### Formation energy, basal-plane lattice thermal conductivity at 300 K and mean nearest-neighbour distance for a set of crystals of three elements

The table lists the formation energy, basal-plane lattice thermal conductivity at 300 K and mean nearest-neighbour distance of 9 crystals of three elements, calculated with PET-OMAD-S in UPET.

```json
[
  {"crystal": "SrMg2Bi2", "structure": "P-3m1", "formation energy (eV/atom)": -0.619, "basal-plane lattice thermal conductivity at 300 K (W/(m K))": 3.5, "mean nearest-neighbour distance (Å)": 3.024},
  {"crystal": "BaMg2As2", "structure": "P-3m1", "formation energy (eV/atom)": -0.937, "basal-plane lattice thermal conductivity at 300 K (W/(m K))": 4.9, "mean nearest-neighbour distance (Å)": 2.825},
  {"crystal": "InCuTe2", "structure": "P-4m2", "formation energy (eV/atom)": -0.212, "basal-plane lattice thermal conductivity at 300 K (W/(m K))": 8.0, "mean nearest-neighbour distance (Å)": 2.627},
  {"crystal": "MgCdSe2", "structure": "I-42d", "formation energy (eV/atom)": -0.887, "basal-plane lattice thermal conductivity at 300 K (W/(m K))": 4.0, "mean nearest-neighbour distance (Å)": 2.586},
  {"crystal": "SrMg2As2", "structure": "P-3m1", "formation energy (eV/atom)": -0.963, "basal-plane lattice thermal conductivity at 300 K (W/(m K))": 6.5, "mean nearest-neighbour distance (Å)": 2.769},
  {"crystal": "Al2BP3", "structure": "I-4m2", "formation energy (eV/atom)": -0.317, "basal-plane lattice thermal conductivity at 300 K (W/(m K))": 53.6, "mean nearest-neighbour distance (Å)": 2.198},
  {"crystal": "Ca2AsBr", "structure": "R-3m", "formation energy (eV/atom)": -1.621, "basal-plane lattice thermal conductivity at 300 K (W/(m K))": 1.7, "mean nearest-neighbour distance (Å)": 2.942},
  {"crystal": "Cd5Te2Se3", "structure": "R3m", "formation energy (eV/atom)": -0.474, "basal-plane lattice thermal conductivity at 300 K (W/(m K))": 3.6, "mean nearest-neighbour distance (Å)": 2.667},
  {"crystal": "CaMg2As2", "structure": "P-3m1", "formation energy (eV/atom)": -0.946, "basal-plane lattice thermal conductivity at 300 K (W/(m K))": 5.5, "mean nearest-neighbour distance (Å)": 2.720}
]
```

As a rule, though with exceptions, the crystals with a higher basal-plane lattice thermal conductivity at 300 K have a smaller mean nearest-neighbour distance. The tendency does not hold for SrMg2As2 and MgCdSe2. The basal-plane lattice thermal conductivity at 300 K of SrMg2As2 is higher, 6.5 W/(m K) against 4.0 W/(m K), but its mean nearest-neighbour distance, 2.769 Å, is larger than that of MgCdSe2, 2.586 Å. The basal-plane lattice thermal conductivity at 300 K ranges from 1.7 W/(m K) for Ca2AsBr to 53.6 W/(m K) for Al2BP3.